Below you will find 11 crystals that contain niobium. Their mean nearest-neighbour distance, density and formation energy were computed with rSCAN in GPAW 26.7.0. The mean atomic mass column is not computed by the method. It is fixed by the formula of each crystal.

| crystal | structure | mean atomic mass (u) | mean nearest-neighbour distance (Å) | density (g/cm³) | formation energy (eV/atom) |
|---|---|---|---|---|---|
| LaScTaNbO8 | I-4 | 48.81 | 1.950 | 6.53 | -3.390 |
| NbC | rock salt | 52.46 | 2.234 | 7.82 | -0.721 |
| NbAl | WC type | 59.94 | 2.868 | 5.79 | -0.222 |
| Nb2AsP | Imm2 | 72.93 | 2.558 | 7.26 | -0.969 |
| Nb3Al | Pm-3n | 76.43 | 2.664 | 7.33 | -0.225 |
| NbAlRu2 | Heusler | 80.51 | 2.664 | 9.19 | -0.731 |
| Nb6AlGa | Pm-3 | 81.77 | 2.623 | 7.90 | -0.237 |
| Nb3Ga | Pm-3n | 87.11 | 2.653 | 8.46 | -0.241 |
| NbMo | CsCl type | 94.43 | 2.784 | 9.44 | -0.136 |
| NbRh | P4/mmm | 97.91 | 2.788 | 10.39 | -0.456 |
| NbIrRu2 | Heusler | 121.82 | 2.687 | 13.54 | 0.136 |

On the whole, a higher formation energy goes with a larger mean nearest-neighbour distance in this table. Expect some exceptions. Not every pair follows this. For Nb3Al the formation energy is -0.225 eV/atom and the mean nearest-neighbour distance is 2.664 Å. For NbRh they are -0.456 eV/atom and 2.788 Å. So the higher formation energy here comes with the smaller mean nearest-neighbour distance.